The table lists the density of states near the Fermi level and work function of 8 films that contain platinum, which we calculate with rev-vdW-DF2 in CP2K. A relaxation with PBEsol provides the crystal structures for these calculations.

```
crystal,crystal structure,film,DOS within 0.2 eV of the Fermi level (states/eV per atom),work function (eV)
Au5Pt2(311),–,"9 Å, Pt at the surface",0.58,5.701
PtSi(100),Pnma,5.6 Å,0.60,5.323
PtTeSe(11-20),P3m1,7.8 Å,0.70,5.118
Al3Ni2Pt(100),Cmmm,6.2 Å,0.46,5.031
PdPtSi2(010),P2_1/m,7.1 Å,0.37,4.993
Pt3Si2Ge(100),–,"8 Å, Ge at the surface",0.44,4.946
AlPt3Si2(100),–,"8 Å, Al at the surface",0.49,4.505
PtBi2(001),Pa-3,13.4 Å,0.36,4.258
```

The density of states near the Fermi level tends to rise with the work function: where the work function is larger, the density of states near the Fermi level is mostly higher too. Au5Pt2(311) and PtTeSe(11-20) go against this tendency. The work function of Au5Pt2(311) is larger (5.701 eV against 5.118 eV), yet its density of states near the Fermi level is lower (0.58 states/eV per atom against 0.70 states/eV per atom). The tendency fails for PdPtSi2(010) and AlPt3Si2(100) too. Here PdPtSi2(010) reaches the larger work function (4.993 eV against 4.505 eV), and yet the density of states near the Fermi level of PdPtSi2(010) is lower than that of AlPt3Si2(100), at 0.37 states/eV per atom compared with 0.49 states/eV per atom. PtTeSe(11-20) has the highest density of states near the Fermi level in the table, 0.70 states/eV per atom, and PtBi2(001) has the lowest density of states near the Fermi level, 0.36 states/eV per atom.